### Shear modulus, density and transverse speed of sound of crystals that contain germanium

In the table, 10 crystals that contain germanium are given with their shear modulus, density and transverse speed of sound, which were obtained from PBE calculations in GPAW 26.7.0.

```
crystal     structure  shear modulus (GPa)  density (g/cm³)  transverse speed of sound (km/s)
Si4GeC3         P-43m                  107            3.543                             5.484
SiGe3C4         P-43m                  154            5.157                             5.467
Si2GeSn         P-4m2                   44            4.127                             3.280
Fe3Ge      Cu3Au type                   71            8.220                             2.937
SiGe3Sn2           Cm                   35            4.945                             2.663
Ge3As4          P-43m                   28            5.106                             2.358
GeSnS2             Cm                   22            4.576                             2.201
GeTe        NiAs type                   29            6.053                             2.193
Cu2GeO2          C2/c                   26            5.760                             2.107
Cs2GePbI6        P4/m                    7            4.605                             1.269
```

A tendency can be seen for the transverse speed of sound to be higher in crystals whose shear modulus is higher. This does not hold for every pair. SiGe3C4 has a higher shear modulus than Si4GeC3 (154 GPa against 107 GPa), but a lower transverse speed of sound (5.467 km/s against 5.484 km/s). A mean shear modulus of 85 GPa is found for the 4 crystals that contain silicon, compared with 30 GPa for the rest. The highest shear modulus in the table is found for SiGe3C4 (154 GPa), the lowest for Cs2GePbI6 (7 GPa).